### Table of maximum atomic spin moment and maximum gap near the Fermi level for point defects in crystals that contain nitrogen

Below are 13 point defects in crystals that contain nitrogen with their maximum atomic spin moment and maximum gap near the Fermi level. Each value was calculated in GPAW with LDA. The crystal structures were relaxed with PBE before these calculations.

```
crystal,crystal structure,defect,max. spin moment of an atom (μB),max. gap near the Fermi level (eV)
LiH2N,I-4,"Li vacancy (4-fold site), cell of 31 atoms",0.079,2.87
AlBN2,P-4m2,"Pb-doped, cell of 32 atoms",0.129,2.18
Li3N,P6/mmm,"Li vacancy (2-fold site), +1% biaxial strain in the (0001) plane, cell of 31 atoms",0.138,1.10
AlN,wurtzite,"Sn-doped, cell of 36 atoms",0.144,2.85
AlGaB4N6,P3m1,"Pb-doped, cell of 48 atoms",0.169,1.08
Al5GaN6,P31m,5.56% C,0.174,3.00
Ga3AlN4,P-43m,"Ga vacancy, cell of 31 atoms",0.225,1.65
Si3Ge3N8,P-6,6.25% C,0.227,1.59
GaN,wurtzite,"Ga vacancy, +4.5% biaxial strain in the (0001) plane, cell of 35 atoms",0.241,0.83
AlGa2N3,P3m1,"Al vacancy (site 1 of 2), cell of 35 atoms",0.247,1.63
ScGa2N3,P6_3mc,25% Cd,0.308,0.50
Ge3N4,P6_3/m,"Ge vacancy, cell of 27 atoms",0.344,1.07
Li4IN,R-3m,25% Ni,0.723,0.84
```

In most cases, the maximum atomic spin moment is smaller where the maximum gap near the Fermi level is larger. This is a tendency, not a rule. Al5GaN6 with 5.56% C is an exception. Its maximum gap near the Fermi level is larger than that of Pb-doped AlBN2 (3.00 eV against 2.18 eV). Yet its maximum atomic spin moment is larger: 0.174 μB against 0.129 μB. Li4IN with 25% Ni has the largest maximum atomic spin moment in the table, 0.723 μB. The Li vacancy in LiH2N has the smallest maximum atomic spin moment, 0.079 μB.